**Films with (010) faces: surface energy and work function**

Below are the surface energy and work function of 12 films with (010) faces. All values were calculated with PBE, using GPAW.

| crystal | crystal structure | film | surface energy (J/m²) | work function (eV) |
|---|---|---|---|---|
| PdTeSe(010) | C2/m | 5.9 Å | 0.5 | 5.009 |
| W3Si5Ge(010) | Imm2 | 19.5 Å | 2.7 | 4.886 |
| PdPtSi2(010) | Pmc2_1 | 18.3 Å | 1.9 | 4.750 |
| CoNiSiGe(010) | Pmn2_1 | 10.7 Å | 2.1 | 4.693 |
| Ta2AsP(010) | Imm2 | 8.6 Å | 2.6 | 4.691 |
| NiCu4Ag(010) | Cm | 3.7 Å | 1.4 | 4.673 |
| W3Si4Ge2(010) | C2/m | 6.9 Å | 2.0 | 4.334 |
| Ga(010) | Cmce | 7.7 Å | 0.7 | 4.266 |
| AlAu(010) | P2_1/m | 3.5 Å | 0.9 | 4.177 |
| TiGa6W(010) | C2/m | 3.8 Å | 1.3 | 4.004 |
| TiTaSiGe(010) | Cm | 3.6 Å | 1.7 | 3.992 |
| Zr2NbMoC4(010) | C2/m | 6.4 Å | 2.8 | 3.550 |

For these crystals, the work function gives no clear indication of the surface energy.